Crystals of four elements, calculated maximum zone-centre phonon frequency without LO shift, shear modulus and elastic constant C12

The table below lists the maximum zone-centre phonon frequency without LO shift, shear modulus and elastic constant C12 of 11 crystals of four elements, all calculated with SevenNet-l3i5+D3(BJ) in SevenNet 0.13.0.

```
crystal      structure  max. phonon at Γ, no LO shift (cm⁻¹)  shear modulus (GPa)  C12 (GPa)
CaLiGaAs2         P3m1                                361.70                22.86         35
TiZn2PbO6           R3                                656.62                56.75        144
Na2Sr2CS           P-6                                383.00                25.97         31
Zn4SiGeO8          I-4                                867.27                39.56        110
GaIn3Te2Se2       P3m1                                239.72                 8.18         23
Li2AlGaGe2         R3m                                347.62                30.77         50
Cs2HfI3Cl3         R3m                                297.95                 4.66          8
BaHgAsF         P4/nmm                                234.77                19.05         43
Zn2Cd5HgSe8       P3m1                                206.29                12.69         44
ScZnTlO4           R3m                                581.71                41.23        132
MgZn2Cd3Te6       P3m1                                255.63                12.15         36
```

Shear modulus and elastic constant C12 broadly go together here: a higher shear modulus usually comes with a higher elastic constant C12. It does not hold for Na2Sr2CS against Zn2Cd5HgSe8: shear modulus 25.97 GPa against 12.69 GPa, but elastic constant C12 31 GPa against 44 GPa, so the elastic constant C12 of Na2Sr2CS is lower. The highest shear modulus in the table belongs to TiZn2PbO6 (56.75 GPa), and the lowest to Cs2HfI3Cl3 (4.66 GPa). The 3 crystals that contain oxygen have a mean shear modulus of 45.85 GPa, against 17.04 GPa for the others.